For 6 crystals that contain nitrogen, the formation energy, mean nearest-neighbour distance and density of states near the Fermi level were calculated with PBE using CP2K 2026.2. The results are given below.

```
crystal     structure  formation energy (eV/atom)  mean nearest-neighbour distance (Å)  DOS within 0.2 eV of the Fermi level (states/eV per atom)
Hf2TiCN2       I4/mmm                     −1.6392                               2.2007                                                       0.27
TaNbN2           Pmma                     −1.1819                               2.2120                                                       0.19
ZrNbCN           P3m1                     −1.0840                               2.2550                                                       0.20
Hf2Nb2SiN5       Immm                     −1.0424                               2.1312                                                       0.37
Ti3InN4         Pm-3m                     −1.0126                               2.1954                                                       0.50
Sr2N             R-3m                     −0.5441                               2.6306                                                       0.33
```

Sr2N shows the highest formation energy, −0.5441 eV/atom, while Hf2TiCN2 shows the lowest formation energy, −1.6392 eV/atom. As a rule, though with exceptions, the crystals with a higher density of states near the Fermi level also have a higher formation energy. The tendency does not hold for Hf2TiCN2 and TaNbN2. The density of states near the Fermi level of Hf2TiCN2 is higher, 0.27 states/eV per atom against 0.19 states/eV per atom, but its formation energy, −1.6392 eV/atom, is lower than that of TaNbN2, −1.1819 eV/atom.